### Calculated mean nearest-neighbour distance and density for crystals that contain rhodium

For 10 crystals that contain rhodium, mean nearest-neighbour distance and density were calculated with SevenNet-0 in SevenNet 0.13.0, and the table gives the results. The mean atomic mass column follows directly from each formula.

| crystal | structure | mean nearest-neighbour distance (Å) | density (g/cm³) | mean atomic mass (u) |
|---|---|---|---|---|
| Fe2Rh2N | P4/mmm | 2.097 | 9.2 | 66 |
| Sr3ZrRhO7 | I4mm | 2.169 | 5.4 | 47 |
| BaSrRhO4 | I4mm | 2.196 | 6.2 | 56 |
| Al6Ni3Rh2Ru | Pmm2 | 2.536 | 6.9 | 54 |
| LaRhSi3 | I4mm | 2.541 | 5.9 | 65 |
| NiRh | WC type | 2.581 | 10.6 | 81 |
| CuRh | P3m1 | 2.594 | 10.3 | 83 |
| Co2Rh3Ru7 | P-62m | 2.610 | 11.5 | 95 |
| RhRu | P3m1 | 2.649 | 11.9 | 102 |
| MnCd2Rh | Heusler | 2.824 | 9.2 | 96 |

MnCd2Rh has the largest mean nearest-neighbour distance in the table, 2.824 Å. The smallest belongs to Fe2Rh2N, with 2.097 Å. Broadly, mean nearest-neighbour distance rises with mean atomic mass. An exception is Fe2Rh2N. Its mean atomic mass, 66 u, is higher than that of Al6Ni3Rh2Ru, 54 u, but its mean nearest-neighbour distance, 2.097 Å, is smaller than the 2.536 Å of Al6Ni3Rh2Ru. Fe2Rh2N and LaRhSi3 match in mean atomic mass (66 u against 65 u) but not in mean nearest-neighbour distance (2.097 Å against 2.541 Å).